Computed minimum direct gap and effective electron mass of selected crystals that contain silicon

The table below gives the minimum direct gap and effective electron mass of 10 crystals that contain silicon, which I calculated with LDA in CP2K. I took the structures from an earlier relaxation at the PBEsol level. Note on the table: the mean atomic mass is taken from the formula and is not a calculated quantity.

| crystal | mean atomic mass (u) | minimum direct gap (eV) | electron mass (mₑ) |
|---|---|---|---|
| ZnSiN2 (R-3m) | 30.37 | 2.713 | 0.434 |
| SiSnC2 (P3m1) | 42.70 | 2.504 | 0.381 |
| Ge2SiN4 (I-42d) | 32.77 | 2.727 | 0.334 |
| Si3CO8 (R3m) | 18.69 | 5.175 | 0.697 |
| Sc2SiGeO7 (Cm) | 27.51 | 4.503 | 2.195 |
| Si5GeP8 (Cc) | 32.92 | 0.472 | 0.389 |
| Ge2SiN4 (Imma) | 32.77 | 2.244 | 0.378 |
| Si3N4 (P6_3/m) | 20.04 | 4.315 | 0.490 |
| SiGeN2O (Cc) | 28.95 | 4.006 | 0.475 |
| SnSiO4 (C222_1) | 35.13 | 2.900 | 0.539 |

As a rule, a larger effective electron mass goes with a larger minimum direct gap in this table, with some exceptions. The tendency does not hold for Si5GeP8 and Ge2SiN4 (I-42d). Although Si5GeP8 has the larger effective electron mass, 0.389 mₑ compared with 0.334 mₑ, its minimum direct gap of 0.472 eV is smaller than the 2.727 eV of Ge2SiN4 (I-42d).